# Computed lattice parameter a, formation energy and density of states near the Fermi level for a set of crystals of the CsCl type

The table below lists the lattice parameter a, formation energy and density of states near the Fermi level of 9 crystals of the CsCl type, all calculated with PBEsol in the unnamed code.

| crystal | a (Å) | formation energy (eV/atom) | DOS within 0.2 eV of the Fermi level (states/eV per atom) |
|---|---|---|---|
| ThGd | 3.93 | 0.16 | 1.93 |
| HfMo | 3.28 | 0.03 | 1.73 |
| ThPb | 3.88 | -0.22 | 1.69 |
| SnSe | 3.60 | -0.24 | 0.51 |
| GeSe | 3.40 | 0.08 | 0.58 |
| ScCu | 3.21 | -0.27 | 0.67 |
| MnW | 2.97 | 0.11 | 1.50 |
| TaSi | 3.12 | -0.15 | 0.75 |
| PbSe | 3.70 | -0.34 | 0.49 |

The density of states near the Fermi level ranges from 0.49 states/eV per atom for PbSe up to 1.93 states/eV per atom for ThGd. The density of states near the Fermi level follows the formation energy fairly well here. In most pairs of crystals, the one with the higher formation energy also has the higher density of states near the Fermi level. GeSe and ThPb are an example that does not fit. Although the formation energy of GeSe is higher (0.08 eV/atom, versus -0.22 eV/atom for ThPb), its density of states near the Fermi level is lower (0.58 states/eV per atom, versus 1.69 states/eV per atom). The mean density of states near the Fermi level is 0.53 states/eV per atom for the 3 crystals that contain selenium and 1.38 states/eV per atom for all other crystals in the table.